Each row of the table is one of 8 crystals of space group P-3c1. The columns give the lattice parameter a and maximum atomic spin moment. All entries were obtained with PBE in VASP 6.6.1.

```
crystal,a (Å),max. spin moment of an atom (μB)
Cr5In3Ge,8.188,3.0
Mg8InNi3,7.765,0.0
ZnCr5As3,7.540,2.3
Ni2CuAs,6.995,0.0
Mn2Cu7P3,6.928,2.7
LiNi2P,6.731,0.0
Co2Cu7P3,6.606,0.0
Ta2Fe4O9,5.212,3.6
```

No crystal in the table exceeds the lattice parameter a of Cr5In3Ge, which is 8.188 Å. None falls below that of Ta2Fe4O9, which is 5.212 Å. The maximum atomic spin moment and the lattice parameter a show no clear relation in this table.